**Calculated density and volume per atom of crystals that contain tungsten**

This table gives 19 crystals that contain tungsten and their density and volume per atom. All values come from PBEsol calculations run in GPAW.

| crystal | density (g/cm³) | volume per atom (Å³) |
|---|---|---|
| Ba2CaWSe6 (I4/m) | 5.85 | 27.58 |
| WPbO4 (P2_13) | 7.63 | 16.50 |
| Ag3W5 (C2/m) | 16.12 | 16.00 |
| CuW2 (fluorite) | 14.99 | 15.92 |
| AlW (P3m1) | 11.23 | 15.59 |
| WMo (I4_1/amd) | 14.98 | 15.51 |
| RuW3Mo2 (Amm2) | 15.31 | 15.26 |
| RuW3 (Cu3Au type) | 17.78 | 15.24 |
| Al3W (I4/mmm) | 7.35 | 14.96 |
| Ti3W2Si3 (P6_3/mcm) | 8.28 | 14.93 |
| TiWSi2 (Pmm2) | 8.31 | 14.39 |
| TiCu2W (P4mm) | 10.85 | 13.73 |
| WO3 (P4/ncc) | 7.11 | 13.53 |
| VWSi2 (Pmmm) | 8.96 | 13.48 |
| TaWN (R3m) | 16.78 | 12.50 |
| HfWO4 (Cmmm) | 9.92 | 11.90 |
| VWN (P4/nmm) | 12.62 | 10.91 |
| Nb4WCN4 (P3m1) | 9.78 | 10.58 |
| TaVWC3 (P3m1) | 12.44 | 10.05 |

Knowing the volume per atom of a crystal in this table says little about its density. Density is the mean atomic mass divided by the volume per atom. With the mass in u and the volume in Å³, the quotient times 1.6605 gives the density in g/cm³. The table holds 3 crystals that contain nitrogen. The mean volume per atom is 11.33 Å³ for these and 15.29 Å³ for the rest.